Selected crystals of space group Imm2 and their calculated band gaps

Calculations with revTPSS in VASP 6.6.1 provided the band gaps of the 12 crystals of space group Imm2 collected in the following table. Prior to these calculations, the structures were relaxed with r2SCAN. The mean atomic mass requires no calculation of the crystal, since it is fixed by the chemical formula.

| crystal | mean atomic mass (u) | band gap (eV) |
|---|---|---|
| NaNO2 | 17.2 | 2.700 |
| Zn2SiH2O5 | 24.1 | 3.434 |
| GaInBN3 | 39.6 | 0.946 |
| NaLaZr2O6 | 44.0 | 3.847 |
| Ga5P4N | 48.7 | 0.300 |
| ZrHfTi2NbN5 | 52.8 | 0.000 |
| Ga5As4N | 66.2 | 0.000 |
| Al4GaSb5 | 78.6 | 1.045 |
| Ti2W2CN | 81.6 | 0.000 |
| GaIn2SbAs2 | 95.2 | 0.000 |
| Pd3Rh5Mo | 103.3 | 0.000 |
| SnPb2Te2Se | 144.5 | 0.244 |

A comparison of averages gives a mean band gap of 3.327 eV for the 3 crystals that contain oxygen, against 0.282 eV for all other entries. A larger band gap is, for the most part, accompanied by a lower mean atomic mass. A counterexample is provided by SnPb2Te2Se and ZrHfTi2NbN5. With a band gap of 0.244 eV, SnPb2Te2Se exceeds the 0.000 eV of ZrHfTi2NbN5 in this respect, yet its mean atomic mass is higher: 144.5 u, as opposed to 52.8 u for ZrHfTi2NbN5.